# Calculated effective hole mass and effective electron mass of crystals of two elements

The following 6 crystals of two elements were calculated with RPBE in GPAW, and the table gives their effective hole mass and effective electron mass.

```
crystal             hole mass (mₑ)  electron mass (mₑ)
PbTe (rock salt)               0.1                0.14
PbSe (rock salt)               0.1                0.15
PbS (rock salt)                0.2                0.17
ZnTe (zinc blende)             0.2                0.08
MgTe (zinc blende)             0.4                0.18
SiC (wurtzite)                 0.7                0.37
```

A larger effective electron mass mostly goes with a larger effective hole mass in this set. The tendency does not hold for PbSe compared with ZnTe. With a larger effective electron mass (0.15 mₑ, against 0.08 mₑ for ZnTe), PbSe has a smaller effective hole mass, 0.1 mₑ against 0.2 mₑ. A mean effective hole mass of 0.1 mₑ is found for the 3 crystals that contain lead, and one of 0.4 mₑ for the rest.